A comparison of formation energy, density and elastic constant C44 in crystals of two elements

Listed below are the formation energy, density and elastic constant C44 of 8 crystals of two elements, as obtained from calculations at the rev-vdW-DF2 level with Quantum ESPRESSO.

```
crystal  structure  formation energy (eV/atom)  density (g/cm³)  C44 (GPa)
BN        P6_3/mmc                     -1.3563            2.299          4
BN             R3m                     -1.3531            2.322          6
MoS2      P6_3/mmc                     -1.0387            4.936         16
WS2            R3m                     -0.9741            7.639         17
PCl3          P6_3                     -0.8186            1.986          6
PbS      rock salt                     -0.6626            7.546         19
HgCl        I4/mmm                     -0.6398            7.056          8
PI3           P6_3                     -0.3743            4.436          6
```

The data suggest a general tendency: where the density is higher, the elastic constant C44 is usually higher too. One departure from the trend concerns BN (P6_3/mmc) and PCl3. With 2.299 g/cm³ against 1.986 g/cm³, BN (P6_3/mmc) has the higher density, but its elastic constant C44 (4 GPa) is lower than that of PCl3 (6 GPa). Crystals that contain sulfur, 3 in number, show a mean elastic constant C44 of 17 GPa, while the others show 6 GPa. Among the crystals in the table, PbS has the highest elastic constant C44, at 19 GPa, and BN (P6_3/mmc) has the lowest elastic constant C44, at 4 GPa.